Calculated values of volume per atom and density for crystals that contain magnesium

Using rVV10 in VASP 6.6.1, we calculate the volume per atom and density for each of 7 crystals that contain magnesium. The table shows the values.

| crystal | volume per atom (Å³) | density (g/cm³) |
|---|---|---|
| MgPb3O4 (P4/mmm) | 17.4 | 8.49 |
| MgCd3Sn2O6 (P4mm) | 16.9 | 5.70 |
| MgSnO3 (I4/mcm) | 12.4 | 5.14 |
| MgZrO3 (I4/mcm) | 12.8 | 4.23 |
| MgO (P4/mmm) | 15.7 | 2.13 |
| Mg3BeC8 (Immm) | 12.1 | 2.03 |
| MgH6C2 (P2_1/c) | 8.4 | 1.19 |

In most cases, a larger volume per atom goes with a higher density. MgO and MgSnO3 go against this tendency: MgO has the larger volume per atom (15.7 Å³ against 12.4 Å³), yet its density is lower, 2.13 g/cm³ against 5.14 g/cm³. To obtain the density, the report divides the mean atomic mass (in u) by the volume per atom (in Å³) and multiplies by 1.6605, which yields g/cm³. The density ranges from 1.19 g/cm³ for MgH6C2 to 8.49 g/cm³ for MgPb3O4.